# Calculated values of gap between filled and empty levels and outward shift of the neighbours: point defects in crystals that contain silicon

Listed here are 19 point defects in crystals that contain silicon together with their gap between filled and empty levels and outward shift of the neighbours, as calculated in the unnamed code at the PBEsol level.

| crystal | crystal structure | defect | gap between filled and empty levels (eV) | mean outward shift of neighbours (Å) |
|---|---|---|---|---|
| SiC | wurtzite | C vacancy, cell of 47 atoms | 0.00 | -0.035 |
| HfSiC2 | Cm | Hf vacancy (site 1 of 4), cell of 31 atoms | 0.40 | 0.383 |
| Co3IrSi4 | R3 | Co vacancy, cell of 31 atoms | 0.00 | -0.029 |
| Ti2SiGeO8 | C2 | O vacancy (site 2 of 4), cell of 23 atoms | 2.73 | -0.313 |
| Si9Ge | R3m | Ge-on-Si antisite (site 7 of 9), cell of 40 atoms | 0.42 | 0.031 |
| SiSn5 | P-3m1 | Si-on-Sn antisite (site 2 of 5), cell of 36 atoms | 0.00 | -0.172 |
| TiSiC2 | P6_3mc | Si-on-C antisite (next to 3 Si and 1 Ti), cell of 32 atoms | 0.28 | 0.282 |
| HfSi4GeN8 | Pm | Ge-on-Si antisite (site 2 of 4), cell of 42 atoms | 2.76 | 0.086 |
| Si3GeO8 | C2 | O vacancy (site 3 of 4), cell of 23 atoms | 4.54 | -0.299 |
| Si5GeSn2 | R3m | Si-on-Sn antisite (site 2 of 4), cell of 48 atoms | 0.00 | -0.180 |
| Sc2Si2O7 | C2/m | Sc vacancy, cell of 32 atoms | 0.05 | 0.399 |
| ZrHfSi2O8 | C2/m | O vacancy (site 4 of 4), cell of 35 atoms | 1.64 | -0.271 |
| SiPbTeC | – | Pb vacancy, sheet, cell of 35 atoms | 0.00 | 0.319 |
| Si2GeN4 | P1 | N vacancy (site 9 of 16), cell of 27 atoms | 0.00 | -0.095 |
| SiO2 | C2 | O vacancy (site 2 of 5), cell of 35 atoms | 4.68 | -0.209 |
| SiGe6Sn5 | P31m | Sn vacancy (site 2 of 2), cell of 35 atoms | 0.00 | -0.736 |
| Si14SnC | P-42m | Si vacancy (site 5 of 5), cell of 31 atoms | 0.00 | -0.332 |
| Si2Ge | C2/m | Ge vacancy (next to 3 Ge and 1 Si), cell of 71 atoms | 0.00 | -0.321 |
| Mg4Si2GeSnN8 | P1 | Ge-on-Si antisite (site 1 of 2), cell of 32 atoms | 2.74 | 0.097 |

Within this set, the outward shift of the neighbours and the gap between filled and empty levels vary largely independently of each other. The outward shift of the neighbours ranges from -0.736 Å for the Sn vacancy in SiGe6Sn5 to 0.399 Å for the Sc vacancy in Sc2Si2O7.